### Layer spacing and density of states near the Fermi level of sheets that contain tellurium

For 10 sheets that contain tellurium I calculated the layer spacing and density of states near the Fermi level with rVV10, using the unnamed code. The results are in the table.

| crystal | form | layer spacing (Å) | DOS within 0.2 eV of the Fermi level (states/eV per atom) |
|---|---|---|---|
| B2TeC | 3 layers | 6.2033 | 0.2 |
| CrTe2 | 2 layers | 6.2322 | 0.6 |
| Ti2Te2C | 2 layers | 6.6371 | 1.0 |
| NbWTe4 | 2 layers | 7.0189 | 0.6 |
| CuTe | 4 layers | 7.1266 | 0.4 |
| GePbTeSe2 | turned 180°, Se over Te | 10.2217 | 0.8 |
| MgSiTe3 | 2 layers | 10.3597 | 0.5 |
| SiSnTe | 2 layers | 10.8788 | 0.5 |
| Ga2GeTe4 | 2 layers | 13.5691 | 0.3 |
| GaGeSbTe4 | turned 180°, Te over Ga | 14.1560 | 0.7 |

The lowest density of states near the Fermi level belonged to B2TeC (0.2 states/eV per atom) and the highest density of states near the Fermi level to Ti2Te2C (1.0 states/eV per atom). The density of states near the Fermi level did not follow the layer spacing in any clear way here. B2TeC and CrTe2 had nearly the same layer spacing (6.2033 Å and 6.2322 Å) but clearly different density of states near the Fermi level: 0.2 states/eV per atom against 0.6 states/eV per atom.